The lattice parameter a, density and lattice parameter b of 10 crystals of space group P2_1/m that contain tellurium were calculated with LDA by means of CP2K. The values are reported in the table below. The mean atomic mass is included for comparison. It is obtained from the formula rather than from the calculations.

```
crystal,a (Å),mean atomic mass (u),density (g/cm³),b (Å)
BiSbTe3,7.4930,142.7,7.3,4.3220
SnBiSbTe4,7.5431,137.1,7.2,4.3450
SnPbTeSe,8.6336,133.1,7.7,4.3241
BiSbTe2Se,7.3333,133.0,7.3,4.2295
ZrTe3,5.8662,118.5,7.0,3.8476
MoTe2,6.2815,117.0,7.8,3.4849
Mo2Te3Se,5.9693,108.9,7.6,3.4513
SbAsTe2Se,7.0365,106.2,6.4,4.0485
ScSbTe2Se,7.2735,100.2,5.9,4.0106
TiMoTeSe3,6.1292,84.7,6.7,3.4061
```

Among the crystals listed, SnBiSbTe4 has the largest lattice parameter b, at 4.3450 Å, whereas the smallest lattice parameter b, 3.4061 Å, belongs to TiMoTeSe3. As a rule, though not without exceptions, the crystals with the larger lattice parameters a are also those with the larger lattice parameters b. An exception is provided by TiMoTeSe3 and ZrTe3. The lattice parameter a is larger for TiMoTeSe3, at 6.1292 Å compared with 5.8662 Å, yet the lattice parameter b of TiMoTeSe3 is smaller, at 3.4061 Å compared with 3.8476 Å. A mean lattice parameter b of 3.4474 Å is obtained for the 3 crystals that contain molybdenum, as compared with 4.1610 Å for the others.